# Results: surface energy and mean nearest-neighbour distance for films that contain gallium

I used UPET 0.3.1 with PET-OMat-S to calculate the surface energy and mean nearest-neighbour distance of the 10 films that contain gallium in this table.

| crystal | crystal structure | film | surface energy (J/m²) | mean nearest-neighbour distance (Å) |
|---|---|---|---|---|
| Zr2GaBi(010) | Amm2 | 7.8 Å | 1.273 | 2.8419 |
| ZrGa2(010) | Cmmm | 19.5 Å | 1.183 | 2.8110 |
| GaSe(11-20) | NiAs type | 5.8 Å | 0.329 | 2.7273 |
| TaAlGa2(100) | I-4m2 | 5.7 Å | 1.674 | 2.7052 |
| Al5GaSb6(010) | Cm | 6.6 Å | 0.556 | 2.6877 |
| Ti2Ga(10-10) | P6_3/mmc | 7.8 Å | 1.977 | 2.6125 |
| LaGa2Ni(100) | Cmmm | 6.4 Å | 1.014 | 2.5831 |
| GaInAs2(11-20) | P3m1 | 4.2 Å | 0.351 | 2.4836 |
| Al4GaAs5(010) | Cm | 6.0 Å | 0.715 | 2.4628 |
| Al5GaN6(10-10) | P31m | 4.7 Å | 2.299 | 1.8380 |

I see no clear relation between surface energy and mean nearest-neighbour distance in this table. Zr2GaBi(010) has the largest mean nearest-neighbour distance in the table, 2.8419 Å, and Al5GaN6(10-10) has the smallest mean nearest-neighbour distance, 1.8380 Å.